Table of maximum atomic spin moment and gap between filled and empty levels for point defects in crystals that contain tin

The following data cover 6 point defects in crystals that contain tin. For each, the table gives the maximum atomic spin moment and gap between filled and empty levels, calculated with BLYP in SIESTA 5.4.2. Before these calculations, the structures had been relaxed with another method, r2SCAN.

| crystal | crystal structure | defect | max. spin moment of an atom (μB) | gap between filled and empty levels (eV) |
|---|---|---|---|---|
| Sn4Se3S5 | R3m | Al-doped, cell of 24 atoms | 0.24 | 0.000 |
| Ba2SrSn3O9 | P-3m1 | N-doped, cell of 30 atoms | 0.71 | 0.000 |
| SnO2 | Pbcn | Sn vacancy, cell of 47 atoms | 0.72 | 0.000 |
| CdSiSnO5 | C2/c | Ga-doped, cell of 32 atoms | 0.22 | 0.076 |
| CdSnO3 | R-3 | N-doped, cell of 40 atoms | 0.70 | 0.679 |
| HfSn3O8 | C222 | 12.5% N | 0.90 | 1.036 |

Knowing the gap between filled and empty levels of a crystal here tells one little about its maximum atomic spin moment. Of the crystals listed, HfSn3O8 with 12.5% N has the largest maximum atomic spin moment, at 0.90 μB, and Ga-doped CdSiSnO5 has the smallest maximum atomic spin moment, at 0.22 μB.